This table contains 9 silicon-doped crystals with their distance to the site's neighbours and change in volume per atom, calculated with PET-MAD-S 1.6 in UPET 0.3.1.

| crystal | crystal structure | defect | mean distance to neighbours (Å) | change in volume (%) |
|---|---|---|---|---|
| WB4 | Immm | Si-doped, +1.5% biaxial strain in the (001) plane, cell of 40 atoms | 2.067 | 1.0 |
| ZnGa2S4 | I-4 | Si-doped, cell of 35 atoms | 2.158 | -0.6 |
| YInN2 | P4/nmm | Si-doped, cell of 32 atoms | 2.194 | -0.1 |
| GaAlAs2 | P3m1 | Si-doped, −0.8% biaxial strain in the (0001) plane, cell of 36 atoms | 2.398 | -0.2 |
| GaAl3As4 | Pm | Si-doped, cell of 32 atoms | 2.400 | -0.4 |
| Ge9Sn | R3m | Si-doped, cell of 30 atoms | 2.432 | -0.6 |
| GaIn2As3 | Imm2 | Si-doped, cell of 30 atoms | 2.494 | -0.4 |
| BaAl4 | I4/mmm | Si-doped, −1.5% biaxial strain in the (001) plane, cell of 25 atoms | 2.635 | -0.8 |
| In2Au | antifluorite | Si-doped, cell of 24 atoms | 2.635 | -1.6 |

Crystals with a larger change in volume per atom tend to have a smaller distance to the site's neighbours. One exception: change in volume per atom is -0.2 % for Si-doped GaAlAs2 and -0.6 % for Si-doped ZnGa2S4, while distance to the site's neighbours is 2.398 Å for Si-doped GaAlAs2 and 2.158 Å for Si-doped ZnGa2S4, so the distance to the site's neighbours of Si-doped GaAlAs2 is larger despite its larger change in volume per atom.